The table lists 11 crystals of two elements together with their densities of states near the Fermi level, calculated with r2SCAN+rVV10 in VASP. The structures used here are those obtained earlier by relaxation with r2SCAN. No calculation enters the mean atomic mass, which is given by the formula of each crystal.

| crystal | structure | mean atomic mass (u) | DOS within 0.2 eV of the Fermi level (states/eV per atom) |
|---|---|---|---|
| RhRu7 | P-6m2 | 101 | 0.799 |
| RhO2 | rutile | 45 | 0.616 |
| ZrMo2 | cubic Laves | 94 | 0.512 |
| Ti2N | rutile | 37 | 0.454 |
| ZrH | P4_2/mmc | 46 | 0.435 |
| ZrSi2 | Fddd | 49 | 0.307 |
| PtSn4 | Ccce | 134 | 0.282 |
| HfSi | Pnma | 103 | 0.208 |
| ZrC | rock salt | 52 | 0.134 |
| SnC | R-3m | 65 | 0.097 |
| Ge3Sn2 | Cm | 91 | 0.023 |

The density of states near the Fermi level gives no reliable indication of the mean atomic mass in this set. Averaged over the 3 crystals that contain tin, the density of states near the Fermi level is 0.134 states/eV per atom, compared with 0.433 states/eV per atom for the others. Of all crystals listed, RhRu7 has the highest density of states near the Fermi level (0.799 states/eV per atom) and Ge3Sn2 the lowest (0.023 states/eV per atom).